We calculate the phonon-limited resistivity at 300 K, formation energy and electron–phonon coupling constant of 16 crystals of space group Cmmm with r2SCAN, running the unnamed code, and collect the results in this table. The mean atomic mass does not come from the calculations. It follows directly from the formula.

```
crystal    resistivity from phonons at 300 K (μΩ cm)  formation energy (eV/atom)  electron–phonon coupling λ  mean atomic mass (u)
CuAu3                                              4                        0.01                        0.26                   164
Zr3TaC4                                           17                       -1.02                        0.42                    63
TaWSi2Ge2                                         13                       -0.15                        0.23                    94
In3Ni2Au                                          12                       -0.23                        0.30                   110
NbCo2Mo                                           15                        0.12                        0.67                    77
In3CoNi2                                          12                       -0.09                        0.20                    87
Hf4C3O                                            15                       -1.58                        0.39                    96
Al4Ni3Ag                                          10                       -0.49                        0.32                    49
Al7Ir                                             14                       -0.26                        0.48                    48
Zr4C3O                                            18                       -1.58                        0.40                    52
Ti4C3O                                            16                       -1.55                        0.38                    30
NbW                                                5                       -0.04                        0.30                   138
TaNb                                              18                        0.00                        1.26                   137
TaCo2Mo                                           16                        0.10                        0.64                    99
Nb3Pd                                             19                       -0.18                        0.61                    96
Ta5W                                              16                       -0.03                        0.77                   181
```

Nb3Pd has the highest phonon-limited resistivity at 300 K in the table, at 19 μΩ cm, and CuAu3 has the lowest, at 4 μΩ cm. As a rule, though not without exceptions, the phonon-limited resistivity at 300 K is higher where the electron–phonon coupling constant is larger. NbCo2Mo breaks the pattern relative to Zr4C3O. Its electron–phonon coupling constant is larger (0.67 against 0.40), while its phonon-limited resistivity at 300 K is lower (15 μΩ cm against 18 μΩ cm). The series Ti4C3O 16 μΩ cm, Zr4C3O 18 μΩ cm, Hf4C3O 15 μΩ cm replaces one element by the next one down its group, and the phonon-limited resistivity at 300 K changes direction along the way.